Calculated density of states near the Fermi level and elastic constant C33 of crystals of three elements

This table gives density of states near the Fermi level and elastic constant C33 for 13 crystals of three elements. None of these values are measured. They come from optB88-vdW calculations carried out in SIESTA.

```
crystal	structure	DOS within 0.2 eV of the Fermi level (states/eV per atom)	C33 (GPa)
NbSiC2	P6_3mc	0.455	340
BaAgAs	P-6m2	0.025	84
PdPtS2	R3m	0.585	72
ZrTiN2	P4/mmm	0.438	552
LiMgBi	P4/nmm	0.220	55
Rb2Sn2O5	P4/mmm	0.152	89
LiMgSb	P4/nmm	0.182	65
SrCuO2	P4/mmm	0.191	169
SrZnO2	P4/mmm	0.064	164
HfGeN2	P4/mmm	0.356	361
ReTcO6	P4/mmm	0.266	603
CuSnO2	P4mm	0.447	14
ZrHfN2	P4/mmm	0.320	548
```

The elastic constant C33 ranges from 14 GPa for CuSnO2 to 603 GPa for ReTcO6. For this set of crystals, the elastic constant C33 does not follow the density of states near the Fermi level in any obvious way. Of the crystals in the table, 3 contain nitrogen. Their mean elastic constant C33 is 487 GPa, while the others average 166 GPa. Although the density of states near the Fermi level of NbSiC2 (0.455 states/eV per atom) is close to that of CuSnO2 (0.447 states/eV per atom), their elastic constants C33 differ clearly, at 340 GPa and 14 GPa.